**Computed maximum atomic spin moment, maximum gap near the Fermi level and substitution energy for point defects in crystals that contain germanium**

For 13 point defects in crystals that contain germanium, the maximum atomic spin moment, maximum gap near the Fermi level and substitution energy were computed with PBEsol in VASP, and the results appear in the table.

<table>
<tr><th>crystal</th><th>crystal structure</th><th>defect</th><th>max. spin moment of an atom (μB)</th><th>max. gap near the Fermi level (eV)</th><th>substitution energy (eV)</th></tr>
<tr><td>Mg2TiGeO6</td><td>R3</td><td>In-doped, cell of 40 atoms</td><td>0.10</td><td>3.157</td><td>6.93</td></tr>
<tr><td>SiGe3O8</td><td>C2/m</td><td>Bi-doped, cell of 36 atoms</td><td>0.22</td><td>0.867</td><td>4.77</td></tr>
<tr><td>Ca2GeO4</td><td>P2_1/c</td><td>Cl-doped, cell of 28 atoms</td><td>0.27</td><td>1.862</td><td>3.64</td></tr>
<tr><td>Mg2GeSnO6</td><td>R3</td><td>Bi-doped, cell of 40 atoms</td><td>0.17</td><td>1.386</td><td>3.52</td></tr>
<tr><td>Zr3GeO8</td><td>I-42m</td><td>Ta-doped, cell of 24 atoms</td><td>0.47</td><td>3.586</td><td>3.33</td></tr>
<tr><td>Si2GeN4</td><td>Cc</td><td>C-doped, cell of 28 atoms</td><td>0.33</td><td>1.772</td><td>3.18</td></tr>
<tr><td>Si3GeO8</td><td>P-4</td><td>Al-doped, cell of 24 atoms</td><td>0.15</td><td>4.843</td><td>2.70</td></tr>
<tr><td>Si2GeO6</td><td>C2</td><td>Sb-doped, cell of 36 atoms</td><td>0.22</td><td>2.370</td><td>2.68</td></tr>
<tr><td>SiGeO4</td><td>C222_1</td><td>Ga-doped, cell of 24 atoms</td><td>0.14</td><td>4.210</td><td>2.16</td></tr>
<tr><td>Sc2Ge2O7</td><td>C2/m</td><td>Ga-doped, cell of 33 atoms</td><td>0.20</td><td>4.008</td><td>2.09</td></tr>
<tr><td>MgGeAs2</td><td>I-42d</td><td>Ta-doped, cell of 32 atoms</td><td>0.41</td><td>0.610</td><td>1.07</td></tr>
<tr><td>Si2Ge3SnN8</td><td>R3m</td><td>Al-doped, cell of 28 atoms</td><td>0.07</td><td>1.978</td><td>1.01</td></tr>
<tr><td>Si3Ge3N8</td><td>C2</td><td>O-doped, cell of 28 atoms</td><td>0.33</td><td>1.217</td><td>-0.59</td></tr>
</table>

The highest substitution energy belonged to In-doped Mg2TiGeO6 (6.93 eV), the lowest to O-doped Si3Ge3N8 (-0.59 eV). Knowing the maximum atomic spin moment of a crystal here said little about its substitution energy. The mean substitution energy was 3.54 eV for the 9 crystals that contain oxygen and 1.17 eV for the remainder. The defects were neutral, and their energies referred to atoms exchanged with the pure elements.